## Density, effective electron mass and band gap of crystals that contain calcium

This entry lists 7 crystals that contain calcium together with their density, effective electron mass and band gap, which I obtained from r2SCAN calculations in VASP 6.6.1.

| crystal | structure | density (g/cm³) | electron mass (mₑ) | band gap (eV) |
|---|---|---|---|---|
| SrCaZrTiO6 | F-43m | 4.681 | 0.629 | 2.94 |
| BaCaLi2H6 | Fm-3m | 2.927 | 0.446 | 2.44 |
| NaCaBr3 | cubic perovskite | 2.793 | 0.442 | 3.80 |
| CaMgS2 | P4/mmm | 2.590 | 0.347 | 2.78 |
| CaZrPb2O6 | P4mm | 7.146 | 0.285 | 1.37 |
| CaSn2PbO6 | P4/mmm | 7.249 | 0.271 | 2.42 |
| BaCaSn4Pb2O12 | P4/mmm | 7.689 | 0.258 | 2.14 |

On the whole, the effective electron mass is larger where the band gap is larger. An exception I find is NaCaBr3, whose band gap (3.80 eV) is larger than that of SrCaZrTiO6 (2.94 eV) while its effective electron mass (0.442 mₑ) is smaller than that of SrCaZrTiO6 (0.629 mₑ).

A similar band gap does not mean a similar effective electron mass here: BaCaLi2H6 has 2.44 eV and 0.446 mₑ, CaSn2PbO6 has 2.42 eV and 0.271 mₑ. I get a mean band gap of 1.98 eV for the 3 crystals that contain lead and 2.99 eV for the remaining ones.